### The outward shift of the neighbours and maximum shift of a host atom of point defects in crystals that contain silicon

Below are calculated values of the outward shift of the neighbours and maximum shift of a host atom for 11 point defects in crystals that contain silicon. The method is LDA, and the program is the unnamed code.

| crystal | crystal structure | defect | mean outward shift of neighbours (Å) | max. shift of a host atom (Å) |
|---|---|---|---|---|
| Si11Sn | R3 | Si vacancy (site 6 of 7), cell of 47 atoms | -0.429 | 0.54 |
| Si5GeN8 | I-4 | Si vacancy (site 2 of 2), cell of 55 atoms | 0.201 | 0.27 |
| SiGe9 | R3m | Ge vacancy (site 5 of 9), cell of 29 atoms | -0.382 | 0.50 |
| SiGe3 | C2/m | Si-on-Ge antisite (site 1 of 3), cell of 32 atoms | -0.038 | 0.04 |
| SiO2 | P3_221 | Si vacancy, cell of 26 atoms | -0.161 | 0.59 |
| SiSn2C | R3m | Si vacancy, cell of 27 atoms | -0.105 | 0.47 |
| Si4GeSn3 | P-43m | Si vacancy, cell of 31 atoms | -0.320 | 0.37 |
| Si2Pb3C | I-4m2 | Pb vacancy (next to 4 Si), cell of 29 atoms | -1.090 | 1.15 |
| CoPd2RuSi8 | P2/m | Co-on-Pd antisite (site 1 of 2), cell of 24 atoms | -0.125 | 0.15 |
| Si3SnC4 | P-43m | Si-on-C antisite, cell of 64 atoms | 0.254 | 0.27 |
| Si7Ge8Sn | F-43m | Sn-on-Ge antisite (next to 3 Si and 1 Sn), cell of 32 atoms | 0.121 | 0.14 |

- The table shows an inverse link. A larger maximum shift of a host atom mostly comes with a smaller outward shift of the neighbours.
- The Si-on-C antisite in Si3SnC4 and the Si-on-Ge antisite in SiGe3 go against this tendency. The maximum shift of a host atom of the Si-on-C antisite in Si3SnC4 is larger, 0.27 Å against 0.04 Å. Yet its outward shift of the neighbours is larger, 0.254 Å against -0.038 Å.
- The Si vacancy in SiO2 and the Ge vacancy in SiGe9 also depart from the trend. With 0.59 Å, the Si vacancy in SiO2 has a larger maximum shift of a host atom than the Ge vacancy in SiGe9, which has 0.50 Å. The outward shift of the neighbours of the Si vacancy in SiO2 (-0.161 Å) is still larger than the outward shift of the neighbours of the Ge vacancy in SiGe9 (-0.382 Å).
- Of all crystals in the table, the Si-on-C antisite in Si3SnC4 has the largest outward shift of the neighbours, at 0.254 Å. The smallest outward shift of the neighbours belongs to the Pb vacancy in Si2Pb3C, at -1.090 Å.